Using MACE with MACE-MPA-0, we calculated the maximum shift of a host atom, defect formation energy and outward shift of the neighbours of 8 point defects in crystals that contain carbon, and the results are collected in the table.

```
crystal    crystal structure                                                                                     defect  max. shift of a host atom (Å)  defect formation energy (eV)  mean outward shift of neighbours (Å)
BaCd2SeC                P3m1  Se-on-Cd antisite (7-fold site), −1% biaxial strain in the (0001) plane, cell of 30 atoms                          1.165                          −1.0                                   1.2
ZrHfCN                   R3m                                                        Hf-on-Zr antisite, cell of 28 atoms                          0.025                          −0.2                                   0.0
SiGeSn2C4              P-4m2                                                        Ge-on-Si antisite, cell of 32 atoms                          0.076                           1.2                                   0.1
Zr2Hf2C3N               R-3m                                                                N vacancy, cell of 31 atoms                          0.054                           3.6                                   0.1
V2AlC               P6_3/mmc                                                                V vacancy, cell of 31 atoms                          0.057                           3.8                                   0.0
SnC                   P6_3mc       Sn vacancy (site 2 of 2), +0.8% biaxial strain in the (0001) plane, cell of 31 atoms                          0.308                           4.3                                   0.2
TiSiC2                  P3m1                                                               Si vacancy, cell of 35 atoms                          0.300                           5.0                                   0.3
HfC                rock salt                                                               Hf vacancy, cell of 31 atoms                          0.093                           6.0                                   0.1
```

The Hf vacancy in HfC has the highest defect formation energy in the table, at 6.0 eV, and the Se-on-Cd antisite in BaCd2SeC the lowest, at −1.0 eV. No clear relation between defect formation energy and maximum shift of a host atom appears in this table.

Defect energies here are for neutral defects, with atoms exchanged with the pure elements.